Listed below are 10 crystals of space group R3m that contain carbon together with their density and elastic constant C13, as calculated with PET-OMat-S using UPET. The column with the mean atomic mass is derived from the formula and not from any calculation.

| crystal | mean atomic mass (u) | density (g/cm³) | C13 (GPa) |
|---|---|---|---|
| Ta3VWC5 | 84 | 13.034 | 222 |
| Nb4WCN4 | 62 | 9.377 | 241 |
| TiNbAsC | 57 | 6.684 | 141 |
| Hf2Ti3C2N3 | 57 | 8.728 | 143 |
| Nb4MoCN4 | 54 | 8.060 | 224 |
| TiNb3C2N2 | 47 | 7.163 | 184 |
| GeSnC3 | 45 | 5.912 | 67 |
| HfTi4CN4 | 44 | 7.137 | 157 |
| Si4Ge3SnC8 | 34 | 4.781 | 53 |
| GeSnC12 | 24 | 4.957 | 39 |

The highest elastic constant C13 in the table belongs to Nb4WCN4 (241 GPa), the lowest to GeSnC12 (39 GPa). In general, a higher density goes with a higher elastic constant C13, although the trend is not strict. The trend does not hold for Hf2Ti3C2N3 and TiNb3C2N2. Although the density of Hf2Ti3C2N3 is higher, at 8.728 g/cm³ compared with 7.163 g/cm³, its elastic constant C13 is lower: 143 GPa against 184 GPa. Averaged over the 3 crystals that contain germanium, the elastic constant C13 is 53 GPa. For the remaining crystals the mean is 187 GPa.